Volume per atom, Poisson's ratio and Young's modulus in crystals that contain silicon

This table covers 13 crystals that contain silicon. It shows volume per atom, Poisson's ratio and Young's modulus. Each value is a MACE-MPA-0 result from MACE.

| crystal | structure | volume per atom (Å³) | Poisson's ratio | Young's modulus (GPa) |
|---|---|---|---|---|
| Si5Sn3 | R3m | 25.69 | 0.34 | 68.6 |
| Zr10SiSb6As | P-31m | 21.20 | 0.26 | 184.6 |
| TiSiGeSnO8 | P1 | 18.98 | 0.18 | 31.9 |
| ZrMoSi | P-62m | 16.82 | 0.29 | 244.0 |
| Si3Ge2SnC2 | Cm | 16.19 | 0.34 | 90.1 |
| Ti5NiSiPbB | Pm | 15.22 | 0.28 | 175.2 |
| Si5Ge2SnC4 | R3 | 14.64 | 0.33 | 131.3 |
| Zr2NbSiC4 | P3m1 | 14.55 | 0.40 | 93.2 |
| Ti4Ni3PdSi4 | Pm | 13.68 | 0.28 | 215.8 |
| NiIrSi2 | Pm | 13.41 | 0.31 | 207.3 |
| CrSi2 | P6_422 | 11.90 | 0.22 | 339.7 |
| Co3RhSi4 | R3 | 11.45 | 0.29 | 302.0 |
| YTaSi2O8 | I-4m2 | 11.42 | 0.31 | 224.8 |

In most cases, the volume per atom is smaller when the Young's modulus is higher. This is a tendency, not a law. Take ZrMoSi and Zr2NbSiC4. ZrMoSi has the higher Young's modulus, 244.0 GPa against 93.2 GPa. But its volume per atom is larger, 16.82 Å³ against 14.55 Å³. At the top of the range is Si5Sn3, with the largest volume per atom: 25.69 Å³. At the bottom is YTaSi2O8, with 11.42 Å³. The 4 crystals that contain tin have a mean volume per atom of 18.88 Å³. The others average 14.41 Å³.